## Results for point defects in crystals that contain aluminium: change in volume per atom and distance to the site's neighbours

For 13 point defects in crystals that contain aluminium, the change in volume per atom and distance to the site's neighbours were calculated with PBEsol using Quantum ESPRESSO, and the results are given below.

| crystal | crystal structure | defect | change in volume (%) | mean distance to neighbours (Å) |
|---|---|---|---|---|
| AlGa4InN6 | P3m1 | 25% Fe | -0.6 | 1.95 |
| AlGa2N3 | Cmc2_1 | 16.7% O | 2.6 | 2.01 |
| HfAlN | Pmn2_1 | 12.5% C | 0.0 | 2.00 |
| AlIn5As3P3 | P3m1 | Mg-doped, cell of 36 atoms | -0.3 | 2.52 |
| Al2SbAs | P-4m2 | Ge-doped, cell of 32 atoms | 0.2 | 2.47 |
| Al5GaAs2P4 | Cm | 25% C | -8.6 | 2.02 |
| AlGa5N6 | R3 | 20% Fe | 0.3 | 1.96 |
| Al3Ni5 | Cmmm | 20% Cu, −2% biaxial strain in the (001) plane | 1.3 | 2.56 |
| Ga3AlN4 | P-43m | Mg-doped, cell of 32 atoms | 1.3 | 2.04 |
| Mn3AlC | Pm-3m | 25% B | 1.6 | 1.93 |
| Al2RhRu | P4/mmm | Pd-doped, cell of 32 atoms | 0.3 | 2.61 |
| Al3SbAs2 | P3m1 | P-doped, cell of 24 atoms | -3.1 | 2.39 |
| Ti4AlN3 | P6_3/mmc | 5.56% O | 0.2 | 2.18 |

The calculated distance to the site's neighbours was largest for Pd-doped Al2RhRu (2.61 Å) and smallest for Mn3AlC with 25% B (1.93 Å). No clear relation between distance to the site's neighbours and change in volume per atom was seen in this table. The mean distance to the site's neighbours was 2.00 Å for the 5 crystals that contain gallium, and 2.33 Å for the rest.